For 12 crystals that contain germanium, the elastic constant C33 and Debye temperature were calculated with r2SCAN, using the unnamed code. The results are given in the following table.

| crystal | C33 (GPa) | elastic Debye temperature (K) |
|---|---|---|
| GePb2C (P-4m2) | 76 | 177 |
| KGeSb (P6_3mc) | 45 | 224 |
| ZnCu2GeTe4 (I-42m) | 76 | 232 |
| GeSe (R3m) | 24 | 232 |
| Sc2FeGe2Sn4 (I4/mmm) | 162 | 259 |
| TiTaGe2 (P4/mmm) | 332 | 340 |
| SiGeO4 (I-4) | 71 | 382 |
| W2SiGe (P-6m2) | 420 | 407 |
| ZrHfTiGeO8 (I-4) | 332 | 442 |
| Cr3Ge2 (P-6m2) | 365 | 446 |
| SiGe (P-6m2) | 204 | 474 |
| Zr2GeSnO8 (I-42m) | 324 | 518 |

The highest elastic constant C33 in the table is that of W2SiGe, at 420 GPa, and the lowest is that of GeSe, at 24 GPa. As a tendency, the crystals whose Debye temperature is higher also show a higher elastic constant C33. Zr2GeSnO8 and W2SiGe do not follow the tendency. The Debye temperature is 518 K for Zr2GeSnO8 and 407 K for W2SiGe, so higher for Zr2GeSnO8, while the elastic constant C33 of Zr2GeSnO8 (324 GPa) is lower than that of W2SiGe (420 GPa). Another exception is found for GeSe and GePb2C. Although GeSe has the higher Debye temperature (232 K, against 177 K for GePb2C), its elastic constant C33 of 24 GPa is lower than that of GePb2C, which is 76 GPa.